Results for crystals of space group Pmn2_1: minimum optical phonon frequency, maximum zone-centre phonon frequency without LO shift, formation energy and mean nearest-neighbour distance

This table covers 12 crystals of space group Pmn2_1. Their minimum optical phonon frequency, maximum zone-centre phonon frequency without LO shift, formation energy and mean nearest-neighbour distance come from SevenNet-l3i5 calculations run in SevenNet.

| crystal | min. optical phonon at Γ (cm⁻¹) | max. phonon at Γ, no LO shift (cm⁻¹) | formation energy (eV/atom) | mean nearest-neighbour distance (Å) |
|---|---|---|---|---|
| TiCO4 | −747.77 | 1980.35 | −1.5078 | 1.518 |
| TaSbO4 | −63.17 | 727.28 | −2.0298 | 1.997 |
| ZnSiO3 | −53.94 | 1186.05 | −2.0806 | 1.672 |
| Mg2GaAgS4 | 39.76 | 352.05 | −0.9682 | 2.372 |
| FeBiCl | 41.35 | 314.03 | −0.0824 | 2.426 |
| ZnCu2SiS4 | 60.56 | 483.50 | −0.5588 | 2.215 |
| CoPtB2 | 71.08 | 710.90 | −0.2508 | 1.954 |
| Mn2GaB | 74.79 | 631.76 | −0.0878 | 2.106 |
| HfTiN | 78.43 | 476.36 | −1.2972 | 2.147 |
| HfNiSi2 | 85.98 | 408.77 | −0.5801 | 2.472 |
| Ti2Ni2SiGe | 111.18 | 365.98 | −0.7925 | 2.422 |
| GaAlN2 | 157.20 | 705.94 | −0.9751 | 1.915 |

The mean nearest-neighbour distance ranges from 1.518 Å for TiCO4 to 2.472 Å for HfNiSi2. In most pairs, the crystal with the larger mean nearest-neighbour distance has the lower maximum zone-centre phonon frequency without LO shift. The tendency fails for TaSbO4 and GaAlN2. Although TaSbO4 has the larger mean nearest-neighbour distance, 1.997 Å against 1.915 Å, its maximum zone-centre phonon frequency without LO shift of 727.28 cm⁻¹ is higher than the 705.94 cm⁻¹ of GaAlN2. Negative entries among the phonon frequencies correspond to imaginary modes. A structure with an imaginary frequency is not stable in its present form.